**Calculated defect formation energy and maximum gap near the Fermi level of point defects in crystals that contain oxygen**

We calculated the defect formation energy and maximum gap near the Fermi level of 13 point defects in crystals that contain oxygen with PBEsol. The runs were done in VASP. The table shows the results.

| crystal | crystal structure | defect | defect formation energy (eV) | max. gap near the Fermi level (eV) |
|---|---|---|---|---|
| Ta2Cd2O7 | Fd-3m | Ta vacancy, cell of 43 atoms | 17.81 | 1.934 |
| TaAgO3 | R-3c | Ta vacancy, cell of 39 atoms | 12.72 | 1.389 |
| Mg2Zn3CdO6 | R3 | Mg vacancy (site 2 of 2), cell of 23 atoms | 8.57 | 1.081 |
| CsYO2 | P6_3/mmc | O vacancy, cell of 31 atoms | 6.58 | 2.326 |
| YScTa2O8 | P2 | O vacancy (next to 2 Ta and 1 Y), cell of 23 atoms | 6.02 | 2.499 |
| SiO2 | I-4m2 | O vacancy (site 3 of 3), cell of 29 atoms | 5.77 | 4.839 |
| SrTiO3 | I4/mcm | O vacancy (6-fold site), cell of 39 atoms | 5.31 | 2.179 |
| ZnBe3O4 | I-42m | Zn vacancy, +0.5% biaxial strain in the (001) plane, cell of 31 atoms | 5.11 | 3.774 |
| ScInO3 | R3c | O vacancy, cell of 39 atoms | 4.57 | 1.915 |
| GaIn3O6 | R3 | O vacancy (site 2 of 2), cell of 39 atoms | 4.12 | 1.033 |
| MgZn2O3 | Imm2 | Zn-on-Mg antisite, +1% biaxial strain in the (100) plane, cell of 30 atoms | 2.40 | 1.164 |
| Zr3TiO8 | I-42m | Ti-on-Zr antisite (8-fold site), cell of 24 atoms | 2.30 | 2.386 |
| ScAlO3 | R3c | Al-on-Sc antisite, cell of 40 atoms | 1.67 | 4.664 |

The largest value of the maximum gap near the Fermi level is 4.839 eV, for the O vacancy in SiO2. The smallest is 1.033 eV, for the O vacancy in GaIn3O6. There is no clear link between the defect formation energy and the maximum gap near the Fermi level here. We treat neutral defects only. The energies assume exchange of atoms with the pure elements.